### Films with (001) faces: density of states near the Fermi level and surface energy

For 16 films with (001) faces, we calculated density of states near the Fermi level and surface energy with PBE in VASP. The results are in the table.

```
crystal	crystal structure	film	DOS within 0.2 eV of the Fermi level (states/eV per atom)	surface energy (J/m²)
Ru(001)	fcc	9.5 Å	1.54	3.01
W(001)	bcc	6.4 Å	1.22	3.94
IrRu(001)	Pmmn	19.0 Å	1.22	3.50
HfNi4As2(001)	P4_2/mnm	3.8 Å	1.05	1.34
Fe2CoNi(001)	Cmcm	8.2 Å	0.94	2.01
Fe2Ni(001)	I4/mmm	16.6 Å	0.89	2.47
HfNbO4(001)	I4_1/a	5.2 Å	0.82	0.80
IrW(001)	Pmma	19.4 Å	0.76	2.45
NbV2Si6(001)	C222	19.4 Å	0.61	2.20
BaNi2As2(001)	C2/m	4.0 Å	0.59	0.60
LaNiBN(001)	P4/nmm	14.9 Å	0.55	0.83
NiBi2(001)	C2/m	21.8 Å	0.52	0.24
HfTiSi4(001)	C2/m	7.2 Å	0.39	1.57
NiB(001)	Cmcm	7.5 Å	0.37	2.51
MnO(001)	rock salt	6.7 Å	0.32	0.51
LuBi(001)	rock salt	12.4 Å	0.13	0.46
```

Of all crystals here, W(001) has the highest surface energy (3.94 J/m²) and NiBi2(001) the lowest surface energy (0.24 J/m²). Crystals with a higher surface energy mostly have a higher density of states near the Fermi level as well. Compare NiB(001) and HfNbO4(001). NiB(001) has a higher surface energy (2.51 J/m², against 0.80 J/m² for HfNbO4(001)), but a lower density of states near the Fermi level (0.37 states/eV per atom, against 0.82 states/eV per atom).